## Crystals of space group Cm: formation energy and density of states near the Fermi level

The formation energy and density of states near the Fermi level tabulated here were calculated for 6 crystals of space group Cm. The calculations used PBE and were run in ABINIT. The mean atomic mass is not a calculated result but follows directly from the chemical formula.

```
crystal,formation energy (eV/atom),mean atomic mass (u),DOS within 0.2 eV of the Fermi level (states/eV per atom)
YNb,0.295,91,1.34
Ga2B3Sb2N3,0.062,46,0.17
W4MoN5,-0.148,90,0.54
OsWP4,-0.242,83,0.16
ReWP4,-0.323,82,0.34
CrWP4,-0.394,60,0.20
```

Of the crystals listed, YNb has the highest density of states near the Fermi level, at 1.34 states/eV per atom, and OsWP4 the lowest density of states near the Fermi level, at 0.16 states/eV per atom. Taken as a whole, the table suggests that a higher mean atomic mass usually accompanies a higher density of states near the Fermi level. One departure from the trend involves CrWP4 and OsWP4. The density of states near the Fermi level is 0.20 states/eV per atom for CrWP4 and 0.16 states/eV per atom for OsWP4, whereas the mean atomic mass is 60 u and 83 u respectively, so the mean atomic mass of CrWP4 is lower despite its higher density of states near the Fermi level. Among the crystals that contain phosphorus, 3 in all, the mean density of states near the Fermi level comes to 0.23 states/eV per atom, whereas the other entries give a mean of 0.68 states/eV per atom.